**Calculated lattice parameter c and mean nearest-neighbour distance of crystals of space group P-3m1 that contain nitrogen**

This table covers 6 crystals of space group P-3m1 that contain nitrogen. The columns give lattice parameter c and mean nearest-neighbour distance, calculated with PBE+D3 in CP2K 2026.2.

```
crystal  c (Å)  mean nearest-neighbour distance (Å)
Mg2CdN2  5.900                                2.208
CaMg2N2  6.087                                2.227
Ca2NF    6.131                                2.453
Ca2HN    6.135                                2.466
SrMg2N2  6.383                                2.294
Ca2NCl   6.837                                2.573
```

- Crystals with a larger lattice parameter c mostly have a larger mean nearest-neighbour distance as well.
- SrMg2N2 and Ca2NF break the trend. The lattice parameter c is larger for SrMg2N2 (6.383 Å) than for Ca2NF (6.131 Å). The mean nearest-neighbour distance is smaller for SrMg2N2 (2.294 Å) than for Ca2NF (2.453 Å).
- The mean nearest-neighbour distance is largest for Ca2NCl (2.573 Å) and smallest for Mg2CdN2 (2.208 Å).